The table below lists the volume per atom, density and formation energy of 11 crystals of space group Fm-3m, as they were calculated with LDA in VASP.

```
crystal,volume per atom (Å³),density (g/cm³),formation energy (eV/atom)
Ba2ScSbS6,23.75,4.432,-1.42
Ba2GaSbS6,23.16,4.722,-1.07
CsInF3,19.14,5.287,-2.68
Sr2FeI6,31.56,5.803,-1.31
Cs2InTlF6,19.60,5.923,-2.70
BaLaZr2O6,14.10,6.534,-3.58
Ba2TiNbO6,12.84,6.616,-3.44
In3Ge,23.12,7.489,0.11
Ba2ZrTaO6,13.77,7.749,-3.54
Zn2Ni6C,10.10,9.037,-0.24
Ag3Sn,17.71,10.367,0.00
```

Crystals with a higher density tended to have a smaller volume per atom. This did not hold for Ag3Sn and Ba2TiNbO6. The density of Ag3Sn was higher (10.367 g/cm³ against 6.616 g/cm³), while its volume per atom was larger (17.71 Å³ against 12.84 Å³).

Ag3Sn was the denser of the two even though its volume per atom was larger. The reason was the mass of its atoms: their mean mass was 110.58 u, against 51.14 u for Ba2TiNbO6, and density is the mean atomic mass divided by the volume per atom. Among the crystals of the table, Ag3Sn had the highest density, at 10.367 g/cm³, and Ba2ScSbS6 the lowest, at 4.432 g/cm³.